Calculated band gap, mean nearest-neighbour distance and effective electron mass for crystals of four elements

Here we have 9 crystals of four elements, and for each of them the band gap, mean nearest-neighbour distance and effective electron mass as calculated with PW91. The calculations were run in SIESTA.

```
crystal             band gap (eV)  mean nearest-neighbour distance (Å)  electron mass (mₑ)
Ga4SbAsP2 (I-4)              0.49                                 2.45                0.04
Mg2HgSeS2 (Imm2)             1.32                                 2.53                0.18
Cs2HgPdI6 (I4/mmm)           0.59                                 3.04                0.33
Y2Al3In3N8 (R-3m)            1.40                                 2.24                0.38
YTaPb2O6 (Amm2)              2.75                                 2.08                0.43
ZnH2SO5 (P-1)                4.39                                 1.41                0.49
LiCr4AsO8 (I-4m2)            0.99                                 2.00                0.89
Ti2Pb2SO5 (Amm2)             1.72                                 2.06                1.06
ZrTiZn2O6 (C2/m)             2.38                                 1.97                1.18
```

The mean nearest-neighbour distance spans from 1.41 Å for ZnH2SO5 up to 3.04 Å for Cs2HgPdI6. The mean nearest-neighbour distance and the effective electron mass tend to run against each other. Where the mean nearest-neighbour distance is larger, the effective electron mass is mostly smaller.

One exception is Cs2HgPdI6 compared with Ga4SbAsP2. Although the mean nearest-neighbour distance of Cs2HgPdI6 is larger, at 3.04 Å against 2.45 Å, its effective electron mass of 0.33 mₑ is larger than the 0.04 mₑ of Ga4SbAsP2. We see the same kind of departure with Ti2Pb2SO5 and ZnH2SO5. Here the mean nearest-neighbour distance is larger for Ti2Pb2SO5 (2.06 Å) than for ZnH2SO5 (1.41 Å), and still the effective electron mass of Ti2Pb2SO5 is larger, at 1.06 mₑ as opposed to 0.49 mₑ for ZnH2SO5. Compare YTaPb2O6 with Ti2Pb2SO5. The mean nearest-neighbour distance is almost equal (2.08 Å against 2.06 Å), while the effective electron mass is 0.43 mₑ for the one and 1.06 mₑ for the other.

These results say nothing about whether every crystal here can be made, and some of them exist only on paper.